Calculation setup: MACE-MPA-0, code MACE. The table gives bulk modulus, Young's modulus and minimum optical phonon frequency for 16 crystals that contain indium.

```
crystal            structure  bulk modulus (GPa)  Young's modulus (GPa)  min. optical phonon at Γ (cm⁻¹)
GaInCdTe4               P222                  27                  33.08                            40.13
Mg2In2HgBi                Pm                  34                  16.12                            10.52
InBSb2                   R3m                  39                  38.39                            52.99
La3InN                 Pm-3m                  63                  83.87                            43.40
AlIn2As2N               P3m1                  72                  71.62                            50.45
GaIn2P3               C222_1                  72                  85.94                            68.86
InB2As2P                P3m1                  81                  77.52                            56.49
Al4GaIn2P7              Imm2                  86                 105.19                            58.21
Na2CrInO4               C2/m                  98                 154.73                           146.02
InB2P3                  Imm2                 101                 116.83                            96.92
InB3P4                 P-43m                 112                 114.18                           133.18
ScInCu2O4              P-3m1                 123                  98.78                            36.11
YScInN3                   Pm                 158                 240.81                            94.99
Al3In2CuO8                Cm                 158                 159.12                            59.00
InAgPt6               P4/mmm                 182                 148.96                            64.30
TiInO3      cubic perovskite                 215                 188.72                          -141.30
```

The highest Young's modulus in the table belongs to YScInN3 (240.81 GPa), the lowest to Mg2In2HgBi (16.12 GPa). As a rule, Young's modulus and bulk modulus go up together here: a higher Young's modulus mostly comes with a higher bulk modulus.

Na2CrInO4 goes against this: its Young's modulus is higher than that of ScInCu2O4 (154.73 GPa against 98.78 GPa), yet its bulk modulus is lower (98 GPa against 123 GPa). 4 of the crystals contain oxygen. Their mean Young's modulus is 150.34 GPa, compared with 94.38 GPa for the rest.

Negative entries in the phonon table are imaginary frequencies, printed with a minus sign by convention. They mean the structure is not stable in this form.